# Computed volume per atom, elastic constant C44, shear modulus and elastic constant C12 for crystals of two elements

The table below lists the volume per atom, elastic constant C44, shear modulus and elastic constant C12 of 6 crystals of two elements, all of which were calculated with LAK in VASP 6.6.1.

| crystal | structure | volume per atom (Å³) | C44 (GPa) | shear modulus (GPa) | C12 (GPa) |
|---|---|---|---|---|---|
| Mg3Sb2 | P-3m1 | 26.86 | 10 | 15.12 | 37.46 |
| CdS | zinc blende | 26.65 | 21 | 14.17 | 52.88 |
| LiMg | CsCl type | 20.03 | 30 | 18.79 | 21.76 |
| GaAs | zinc blende | 23.85 | 60 | 47.11 | 44.88 |
| AlP | zinc blende | 20.77 | 72 | 56.60 | 64.32 |
| FeSi | P2_13 | 10.91 | 178 | 168.85 | 138.83 |

Of all the crystals listed, Mg3Sb2 shows the largest volume per atom (26.86 Å³) and FeSi the smallest (10.91 Å³). Crystals with a larger volume per atom tend to have a lower elastic constant C44, although the trend is not strict. Not all crystals follow the trend, as GaAs and LiMg show. The volume per atom is larger for GaAs (23.85 Å³ versus 20.03 Å³), but the elastic constant C44 of GaAs, 60 GPa, is higher than that of LiMg, 30 GPa.